Calculated volume per atom, minimum optical phonon frequency and Fermi velocity for 7 crystals that contain lithium (PBEsol, Quantum ESPRESSO).

| crystal | structure | volume per atom (Å³) | min. optical phonon at Γ (cm⁻¹) | mean Fermi velocity (×10⁵ m/s) |
|---|---|---|---|---|
| LiPb | Fd-3m | 24.583 | 80.1 | 6.33 |
| Li3Au | Fm-3m | 15.006 | 175.7 | 7.19 |
| Li2GaPd | F-43m | 13.550 | 159.0 | 8.61 |
| LiAl2Cu | Heusler | 13.321 | 189.8 | 8.77 |
| Li2InPd | F-43m | 15.674 | 143.4 | 8.96 |
| LiGa2Pt | Heusler | 14.068 | 136.7 | 10.75 |
| LiAu2 | CdI2 type | 15.705 | 36.8 | 11.96 |

The largest volume per atom in the table is that of LiPb (24.583 Å³), the smallest that of LiAl2Cu (13.321 Å³). Most crystals with a larger volume per atom have a lower minimum optical phonon frequency, but the trend is not strict. Against the trend, LiPb has a minimum optical phonon frequency of 80.1 cm⁻¹, higher than the 36.8 cm⁻¹ of LiAu2, even though its volume per atom of 24.583 Å³ is larger than the 15.705 Å³ of LiAu2.